This table holds calculated values for 8 crystals of two elements. It gives their maximum zone-centre phonon frequency without LO shift, density and volume per atom. Bond-order in LAMMPS was used. The mean atomic mass is not a calculated result. It follows from the formula.

| crystal | structure | max. phonon at Γ, no LO shift (cm⁻¹) | density (g/cm³) | mean atomic mass (u) | volume per atom (Å³) |
|---|---|---|---|---|---|
| GaAs | wurtzite | 308.93 | 5.29 | 72 | 22.714 |
| GaAs | zinc blende | 305.46 | 5.29 | 72 | 22.714 |
| CdSe | wurtzite | 227.76 | 5.75 | 96 | 27.617 |
| CdSe | zinc blende | 226.50 | 5.76 | 96 | 27.596 |
| ZnTe | zinc blende | 241.28 | 5.85 | 96 | 27.389 |
| ZnTe | wurtzite | 241.73 | 5.85 | 96 | 27.410 |
| CdTe | zinc blende | 184.46 | 5.85 | 120 | 34.089 |
| CdTe | wurtzite | 184.59 | 5.85 | 120 | 34.087 |

Crystals with a higher maximum zone-centre phonon frequency without LO shift mostly have a smaller volume per atom. The tendency does not hold for CdSe (wurtzite) and CdSe (zinc blende). The maximum zone-centre phonon frequency without LO shift of CdSe (wurtzite) is higher (227.76 cm⁻¹, against 226.50 cm⁻¹ for CdSe (zinc blende)). Its volume per atom is larger (27.617 Å³, against 27.596 Å³). Split the table into the 4 crystals that contain cadmium and the rest. The mean volume per atom is 30.847 Å³ for the first group and 25.057 Å³ for the second.